# Calculated formation energy, band gap on the k-point mesh and maximum atomic spin moment of crystals of four elements

Listed here are 12 crystals of four elements together with their formation energy, band gap on the k-point mesh and maximum atomic spin moment, as calculated in VASP 6.6.1 at the PBE+U level. A gap below 0.1 eV counts as zero.

\begin{tabular}{lrrr}
\hline
crystal & formation energy (eV/atom) & gap on the k-point mesh (eV) & max. spin moment of an atom (μB) \\
\hline
Gd2FeSbO7 (Imma) & -2.84 & 2.3 & 6.84 \\
Na4MgMn3F12 (Cmmm) & -3.04 & 2.2 & 4.67 \\
Fe2Pd3PtO8 (P-1) & -1.00 & 0.0 & 4.20 \\
Li2Mn3AlO8 (P2/c) & -2.34 & 0.6 & 3.90 \\
La3MnGa5O14 (P321) & -2.79 & 2.1 & 3.14 \\
Cr3Co4CuO12 (Im-3) & -1.34 & 0.0 & 3.00 \\
Nb2Co2NiO8 (C2/c) & -2.24 & 2.2 & 2.70 \\
Na3CoB3O7 (P-1) & -2.39 & 1.9 & 2.70 \\
Ba3CaCo2O6 (Cm) & -2.39 & 1.6 & 2.55 \\
Ba4CrPb3O12 (P2/m) & -2.20 & 0.3 & 2.17 \\
Li6VCr2F18 (P-3m1) & -3.00 & 0.9 & 2.03 \\
Sr2YNi3O8 (P4/mmm) & -2.13 & 0.0 & 1.57 \\
\hline
\end{tabular}

In terms of formation energy, Fe2Pd3PtO8 comes top with -1.00 eV/atom and Na4MgMn3F12 bottom with -3.04 eV/atom. As a rule, though not always, a higher formation energy comes with a smaller band gap on the k-point mesh. The tendency does not hold for Nb2Co2NiO8 and Li6VCr2F18. Although Nb2Co2NiO8 has a higher formation energy (-2.24 eV/atom, against -3.00 eV/atom for Li6VCr2F18), its band gap on the k-point mesh of 2.2 eV is larger than the 0.9 eV of Li6VCr2F18. Nb2Co2NiO8 and Ba4CrPb3O12 are well matched in formation energy (-2.24 eV/atom, -2.20 eV/atom) yet far apart in band gap on the k-point mesh (2.2 eV, 0.3 eV). It should be borne in mind that such calculations do not establish whether all of these crystals can be made. Some are only on paper.